### Work function and density of states near the Fermi level of films with (110) faces, calculated values

I calculated the work function and density of states near the Fermi level of 9 films with (110) faces with PW91 in SIESTA. The results are in the table. Structure relaxation was done earlier, with PBEsol.

| crystal | crystal structure | film | work function (eV) | DOS within 0.2 eV of the Fermi level (states/eV per atom) |
|---|---|---|---|---|
| MnRh(110) | CsCl type | 4.2 Å | 4.41 | 1.25 |
| TiGaNiRu(110) | P4mm | 8.7 Å | 4.31 | 0.50 |
| InFeCo2(110) | Heusler | 6.2 Å | 4.38 | 0.95 |
| TiCo(110) | – | 8 Å, Ti at the surface | 3.74 | 0.85 |
| Ta2NbC3(110) | I4/mmm | 8.9 Å | 3.43 | 0.35 |
| ZrHfNbN3(110) | I4mm | 6.7 Å | 2.24 | 0.44 |
| YCu(110) | CsCl type | 12.1 Å | 2.69 | 0.76 |
| Al2CoRu(110) | P4/mmm | 6.2 Å | 4.65 | 1.06 |
| TiN(110) | rock salt | 7.4 Å | 2.77 | 0.48 |

Of the crystals in the table, MnRh(110) has the highest density of states near the Fermi level, 1.25 states/eV per atom, and Ta2NbC3(110) the lowest density of states near the Fermi level, 0.35 states/eV per atom. There is a tendency for the density of states near the Fermi level to be higher in crystals whose work function is larger. An exception is Ta2NbC3(110): its work function is larger than that of YCu(110) (3.43 eV against 2.69 eV), yet its density of states near the Fermi level is lower (0.35 states/eV per atom against 0.76 states/eV per atom). The 3 crystals that contain cobalt have a mean density of states near the Fermi level of 0.95 states/eV per atom. For the others the mean is 0.63 states/eV per atom.